The table below lists mean nearest-neighbour distance and lattice parameter b for 7 crystals of space group Cmmm that contain hydrogen, calculated with PBEsol in GPAW.

\begin{tabular}{lrr}
\hline
crystal & mean nearest-neighbour distance (Å) & b (Å) \\
\hline
NaMnH4 & 1.73 & 6.718 \\
KAl2TlH8 & 1.89 & 6.842 \\
MgZnH2F2 & 1.90 & 6.895 \\
ZnCdH2F2 & 1.89 & 7.299 \\
ZrFeH2 & 1.92 & 7.317 \\
ZrCoH2 & 1.94 & 7.419 \\
SrZnH2F2 & 2.06 & 7.428 \\
\hline
\end{tabular}

Broadly, a larger lattice parameter b comes with a larger mean nearest-neighbour distance in this table, although the pattern is not strict. ZnCdH2F2 and MgZnH2F2 go against this tendency. ZnCdH2F2 has the larger lattice parameter b (7.299 Å against 6.895 Å), yet its mean nearest-neighbour distance is smaller (1.89 Å against 1.90 Å).